The table below listed the maximum zone-centre phonon frequency without LO shift, volume per atom and density of 12 crystals of space group Imma, all calculated with MACE-MPA-0 in MACE 0.3.16.

```
crystal    max. phonon at Γ, no LO shift (cm⁻¹)  volume per atom (Å³)  density (g/cm³)
TiMoN                                     520.3                 12.16            7.185
In2PTe                                    222.1                 29.34            5.493
ScAlO3                                    728.4                  9.74            4.091
CrCu2O4                                   520.8                 10.40            5.547
FeNi2Pt                                   269.5                 12.60           12.134
ZrVMn                                     264.4                 15.40            7.083
HfVMn                                     272.3                 15.21           10.351
AlCuW                                     503.2                 13.57           11.190
TiVMn                                     244.8                 13.91            6.119
LuZr2AlO7                                 858.1                 12.43            6.028
WMoO6                                     986.3                 14.57            5.355
LaMnFe                                    175.9                 17.81            7.762
```

As a rule, though not without exceptions, the crystals with the larger volume per atom were those with the lower maximum zone-centre phonon frequency without LO shift. Comparing WMoO6 with TiMoN gave a counterexample. The volume per atom of WMoO6, 14.57 Å³, was larger than that of TiMoN, 12.16 Å³, whereas its maximum zone-centre phonon frequency without LO shift, 986.3 cm⁻¹, was higher than the 520.3 cm⁻¹ found for TiMoN.